### Density and volume per atom of crystals of space group I4/mmm that contain silicon

Here are 10 crystals of space group I4/mmm that contain silicon with their density and volume per atom. The values come from PBE calculations run in VASP 6.6.1. Mean atomic mass comes from the formula alone, not from the calculations.

```
crystal,density (g/cm³),mean atomic mass (u),volume per atom (Å³)
Nb2Si2O,5.3,51.6,16.0
Be2TlSi2,5.7,55.7,16.1
Mo3Si,8.8,79.0,14.9
Ga2SiS,4.5,49.9,18.4
ZrSi2O6,4.9,27.0,9.2
LiAg2Si2,5.0,55.8,18.7
Mg5SiN2,2.1,22.2,17.5
WSi4,7.0,59.2,14.1
Si4P,2.8,28.7,16.9
TaSi5B2,4.1,42.9,17.3
```

Crystals with a higher mean atomic mass mostly have a higher density as well, though not in every case. TaSi5B2 and ZrSi2O6 go against this. TaSi5B2 has the higher mean atomic mass of the two (42.9 u against 27.0 u), yet its density is lower: 4.1 g/cm³ against 4.9 g/cm³. Density is mean atomic mass over volume per atom. For TaSi5B2 the atoms are heavier than for ZrSi2O6, but the volume per atom is larger too, 17.3 Å³ against 9.2 Å³, and by enough to make TaSi5B2 the less dense of the two. The highest density belongs to Mo3Si (8.8 g/cm³), the lowest to Mg5SiN2 (2.1 g/cm³).